### Results for crystals that contain tantalum: elastic constant C11, elastic constant C12 and maximum zone-centre phonon frequency without LO shift

Runs in UPET with PET-MAD-S 1.6 gave the elastic constant C11, elastic constant C12 and maximum zone-centre phonon frequency without LO shift of the 8 crystals that contain tantalum listed in the table.

```json
[
  {"crystal": "TaRh3", "structure": "Cu3Au type", "C11 (GPa)": 384.4, "C12 (GPa)": 167.2, "max. phonon at Γ, no LO shift (cm⁻¹)": 217},
  {"crystal": "TaSiGe2", "structure": "R3m", "C11 (GPa)": 80.5, "C12 (GPa)": 45.0, "max. phonon at Γ, no LO shift (cm⁻¹)": 357},
  {"crystal": "TaP", "structure": "WC type", "C11 (GPa)": 247.3, "C12 (GPa)": 77.8, "max. phonon at Γ, no LO shift (cm⁻¹)": 357},
  {"crystal": "HfTaAl2", "structure": "P3m1", "C11 (GPa)": 127.6, "C12 (GPa)": 162.8, "max. phonon at Γ, no LO shift (cm⁻¹)": 377},
  {"crystal": "TaNb6C7", "structure": "P-6m2", "C11 (GPa)": 411.6, "C12 (GPa)": 138.8, "max. phonon at Γ, no LO shift (cm⁻¹)": 598},
  {"crystal": "LiTa2InN4", "structure": "I-4m2", "C11 (GPa)": 496.1, "C12 (GPa)": 207.8, "max. phonon at Γ, no LO shift (cm⁻¹)": 638},
  {"crystal": "Zr2TaNbN4", "structure": "P-6m2", "C11 (GPa)": 483.1, "C12 (GPa)": 134.2, "max. phonon at Γ, no LO shift (cm⁻¹)": 689},
  {"crystal": "TaVN2", "structure": "P-6m2", "C11 (GPa)": 584.3, "C12 (GPa)": 131.6, "max. phonon at Γ, no LO shift (cm⁻¹)": 697}
]
```

A higher maximum zone-centre phonon frequency without LO shift tended to go with a higher elastic constant C11 in this table. Against this tendency, the elastic constant C11 of HfTaAl2 (127.6 GPa) was lower than that of TaRh3 (384.4 GPa), even though HfTaAl2 had the higher maximum zone-centre phonon frequency without LO shift (377 cm⁻¹ against 217 cm⁻¹).